# Results for crystals of space group P31m that contain oxygen: minimum direct gap and lattice parameter a

Below are calculated values for 7 crystals of space group P31m that contain oxygen. The table gives the minimum direct gap and lattice parameter a, computed with PBEsol in the unnamed plane-wave code. The formula alone gives the mean atomic mass. No calculation was needed for it.

| crystal | mean atomic mass (u) | minimum direct gap (eV) | a (Å) |
|---|---|---|---|
| Mg2Zn3CdO6 | 38 | 1.20 | 5.732 |
| Mg3Zn2CdO6 | 34 | 1.28 | 5.752 |
| MgZn2Cd3O6 | 49 | 0.28 | 5.847 |
| Na6S5O | 26 | 1.20 | 7.431 |
| K3As5O9 | 37 | 3.03 | 8.297 |
| Rb3As5O9 | 46 | 3.06 | 8.346 |
| Cs3As5O9 | 54 | 3.19 | 8.473 |

In general, a larger lattice parameter a goes with a larger minimum direct gap. MgZn2Cd3O6 and Mg2Zn3CdO6 go against this. MgZn2Cd3O6 has a larger lattice parameter a (5.847 Å against 5.732 Å), yet its minimum direct gap is smaller (0.28 eV against 1.20 eV). Of the crystals in the table, 3 contain cadmium. They average 5.777 Å in lattice parameter a. The remaining crystals average 8.137 Å.